# Table of maximum atomic spin moment and density of states near the Fermi level for point defects in crystals that contain iron

For 18 point defects in crystals that contain iron, the maximum atomic spin moment and density of states near the Fermi level were calculated with PBEsol, using VASP, and are given below.

```
crystal	crystal structure	defect	max. spin moment of an atom (μB)	DOS within 0.4 eV of the Fermi level (states/eV per atom)
Fe5Co3	Im-3m	Fe vacancy (next to 8 Fe), cell of 31 atoms	2.734	0.7
Mn2Fe2CoNi11	Pmmm	Cr-doped, cell of 32 atoms	3.203	1.0
ZnFe2Ni3	P4/mmm	16.7% Pt	2.647	0.7
MnFeNi5Pt	P4/mmm	20% Li	3.362	0.8
KFe2As2	I4/mmm	Mn-doped, cell of 25 atoms	2.439	0.8
Fe2Co3Ni3	Fmmm	16.7% Al	2.591	0.9
Fe6PdPt	P4/mmm	Pd vacancy, cell of 31 atoms	2.661	1.2
In2FeS4	spinel	P-doped, cell of 28 atoms	3.235	0.4
Fe3Ge	Cu3Au type	25% As	2.068	1.0
FeCo	P3m1	8.33% Ni	2.225	1.4
Fe6AuPt	P4/mmm	Au-on-Fe antisite (next to 8 Fe and 4 Pt), cell of 32 atoms	2.649	1.0
Fe3Ni2	P4/mmm	16.7% Co	2.504	1.0
FeNiB2	I-4m2	25% Cu	0.652	0.5
Fe3Sn	P6_3/mmc	Ge-doped, cell of 24 atoms	2.192	0.8
FeNi	R-3m	Pd-doped, cell of 32 atoms	2.500	1.1
Fe2P	P-62m	P vacancy (site 2 of 2), cell of 26 atoms	2.258	1.0
FeNi2Pt	Cmmm	25% Pd	2.967	1.0
Ca2MnFeSi2	P-4m2	Ni-doped, cell of 24 atoms	2.058	0.7
```

No clear relation between the density of states near the Fermi level and the maximum atomic spin moment was seen in this table. The largest maximum atomic spin moment in the table, 3.362 μB, was found for MnFeNi5Pt with 20% Li. The smallest, 0.652 μB, was found for FeNiB2 with 25% Cu. Averaged over the 4 crystals that contain platinum, the maximum atomic spin moment was 2.910 μB. For the rest it was 2.379 μB.